Volume per atom, minimum direct gap and effective electron mass computed for crystals of space group P-3m1

For 10 crystals of space group P-3m1, the volume per atom, minimum direct gap and effective electron mass given below were obtained from LDA calculations performed with VASP.

| crystal | volume per atom (Å³) | minimum direct gap (eV) | electron mass (mₑ) |
|---|---|---|---|
| GaInSe2 | 25.719 | 0.4 | 0.069 |
| Ba2Bi2Se5 | 30.351 | 0.4 | 0.200 |
| Ga2InN3 | 10.204 | 0.5 | 0.225 |
| Na3LiS4 | 19.144 | 1.2 | 0.632 |
| Lu2GaInO6 | 12.890 | 1.6 | 0.243 |
| LaSc2BiO6 | 14.298 | 2.1 | 0.517 |
| Al2InN3 | 9.502 | 2.2 | 0.411 |
| LaLuSc2O6 | 13.525 | 3.0 | 0.910 |
| Ba3SrTa2O9 | 14.978 | 3.5 | 0.659 |
| Cs2SnF6 | 17.380 | 5.7 | 0.623 |

Of all entries, LaLuSc2O6 shows the largest effective electron mass, 0.910 mₑ, and GaInSe2 the smallest, 0.069 mₑ. Crystals with a larger minimum direct gap tend to have a larger effective electron mass as well. An exception is Al2InN3: its minimum direct gap (2.2 eV) is larger than that of Na3LiS4 (1.2 eV), yet its effective electron mass (0.411 mₑ) is smaller than that of Na3LiS4 (0.632 mₑ).

Relative to measurement, LDA generally underestimates volumes by a small amount and therefore overestimates densities.